# Calculated mean nearest-neighbour distance and minimum direct gap for crystals that contain iodine

For 12 crystals that contain iodine the mean nearest-neighbour distance and minimum direct gap were computed with PBEsol+D3(BJ), using GPAW, and the results are listed below. The mean atomic mass in the table is not a calculated result. It follows directly from the formula.

```
crystal	structure	mean nearest-neighbour distance (Å)	minimum direct gap (eV)	mean atomic mass (u)
CsBa2PI2	P-6m2	3.39	1.248	115
Ba2SbI	P3m1	3.37	1.341	131
CaI2	Pnnm	3.05	3.185	98
Ca2SbI	P3m1	3.03	1.807	82
BaIF	P4/nmm	2.94	3.644	94
BaCaAsI	Pmm2	2.92	0.942	95
SrCaAsI	Pmm2	2.88	1.058	82
CsICl2	R-3m	2.77	2.375	83
NaICl2	R-3m	2.69	2.195	55
Ca2IN	R-3m	2.64	2.276	55
Mg2PI	R3m	2.52	1.113	52
LiICl2	R-3m	2.35	1.877	51
```

CsBa2PI2 has the largest mean nearest-neighbour distance, at 3.39 Å, while LiICl2 has the smallest, at 2.35 Å. Crystals with a larger mean nearest-neighbour distance tend to have a higher mean atomic mass as well, though this is a tendency rather than a strict rule. The trend does not hold everywhere. Ca2SbI has a larger mean nearest-neighbour distance than BaCaAsI (3.03 Å vs. 2.92 Å), and still its mean atomic mass (82 u) is lower than that of BaCaAsI (95 u).